### Computed density of states near the Fermi level and density for crystals of space group R32

For 15 crystals of space group R32, I ran PBE calculations in VASP and collected the density of states near the Fermi level and density in the table below.

| crystal | DOS within 0.2 eV of the Fermi level (states/eV per atom) | density (g/cm³) |
|---|---|---|
| Al2SnPbO6 | 0.067 | 7.169 |
| CaLaSn2O6 | 0.117 | 5.956 |
| LaSn2PbO6 | 0.137 | 7.649 |
| Zn5Sn | 0.264 | 6.612 |
| CuAu5 | 0.319 | 16.938 |
| Ba3Cd3SiGe2 | 0.340 | 5.467 |
| SrHfTi2O6 | 0.394 | 6.362 |
| Li5Bi | 0.396 | 3.425 |
| Mg3S2 | 0.410 | 2.148 |
| Mg5Ge | 0.464 | 2.500 |
| Ge5Sn | 0.500 | 6.416 |
| LiCuOs2O6 | 0.679 | 8.753 |
| TiCrO3 | 0.816 | 4.801 |
| Nb3Al2W3 | 0.960 | 11.110 |
| V3S2 | 1.227 | 5.013 |

In this table the density of states near the Fermi level and the density show no clear relation. Mg3S2 sits at the low end with a density of 2.148 g/cm³, and CuAu5 at the high end with 16.938 g/cm³.

Calculations of this kind do not show whether all of these crystals can be made, and some of them exist only on paper.